## Crystals of three elements: Poisson's ratio, density and Young's modulus

The table holds calculated Poisson's ratio, density and Young's modulus. It covers 12 crystals of three elements. The calculations used SevenNet-l3i5 in SevenNet.

| crystal | Poisson's ratio | density (g/cm³) | Young's modulus (GPa) |
|---|---|---|---|
| Cu2BrN (P-4m2) | 0.46 | 5.4 | 23 |
| In2CuSn2 (C2/c) | 0.42 | 7.2 | 23 |
| Ag7AuSn (Imm2) | 0.42 | 10.6 | 40 |
| Ho2ZnPd (P4/mmm) | 0.39 | 9.5 | 53 |
| MgPtSb (half-Heusler) | 0.36 | 8.8 | 77 |
| VCu2Ge (P4/mmm) | 0.39 | 7.9 | 108 |
| TaAl2Cu (P4/mmm) | 0.35 | 8.3 | 136 |
| NiCu2Ir (P4mm) | 0.33 | 12.5 | 151 |
| ScTaO4 (P-1) | 0.29 | 7.1 | 208 |
| TiVN2 (P4/mmm) | 0.36 | 5.7 | 230 |
| AlGa6N7 (C2/m) | 0.30 | 6.7 | 255 |
| HfMo2N3 (P-3m1) | 0.37 | 10.5 | 266 |

The mean Young's modulus is 194 GPa for the 4 crystals that contain nitrogen, and 100 GPa for the rest. There is a negative tendency. Where the Poisson's ratio is higher, the Young's modulus is mostly lower. An exception: HfMo2N3 has a higher Poisson's ratio than NiCu2Ir (0.37 against 0.33). Its Young's modulus is higher all the same (266 GPa against 151 GPa).